For 12 point defects in crystals that contain phosphorus, distance to the site's neighbours and change in volume per atom were calculated with PBEsol, using VASP.

| crystal | crystal structure | defect | mean distance to neighbours (Å) | change in volume (%) |
|---|---|---|---|---|
| MnCoP | Pnma | 25% S | 2.329 | −0.13 |
| Be2Si2As3P | Pm | Ga-doped, cell of 32 atoms | 2.413 | 0.59 |
| In5As4P | Cm | 6.67% Zn | 2.431 | −2.08 |
| Al2In3As4P | R3m | Ga-doped, cell of 30 atoms | 2.498 | −0.01 |
| TaNbP2 | P-6m2 | Ti-doped, cell of 36 atoms | 2.505 | −0.08 |
| AlIn2PN2 | P3m1 | Se-doped, cell of 36 atoms | 2.508 | 1.19 |
| Al2Ga2AsP3 | Fmm2 | Cd-doped, cell of 32 atoms | 2.522 | 1.10 |
| AlInP2 | R3m | S-doped, cell of 28 atoms | 2.528 | 0.12 |
| Ga5As4P | R3m | Sn-doped, cell of 40 atoms | 2.568 | 1.82 |
| Ga4SbAs2P | I-4 | Sn-doped, cell of 32 atoms | 2.593 | 0.09 |
| Ga4Sb3P | P-43m | Cd-doped, cell of 32 atoms | 2.686 | 0.86 |
| Ga2In2Sb3P | R3m | 12.5% Pb | 2.852 | 2.12 |

A larger change in volume per atom is mostly found in crystals whose distance to the site's neighbours is larger. Sn-doped Ga4SbAs2P does not fit this trend. Its distance to the site's neighbours is larger than that of Se-doped AlIn2PN2 (2.593 Å against 2.508 Å), yet its change in volume per atom is smaller (0.09 % against 1.19 %).

For Ga-doped Be2Si2As3P and In5As4P with 6.67% Zn the distance to the site's neighbours is close, 2.413 Å and 2.431 Å, while the change in volume per atom is clearly apart, 0.59 % and −2.08 %. Change in volume per atom ranges from −2.08 % for In5As4P with 6.67% Zn to 2.12 % for Ga2In2Sb3P with 12.5% Pb. The 5 crystals that contain gallium have a mean change in volume per atom of 1.20 %, the others one of −0.06 %.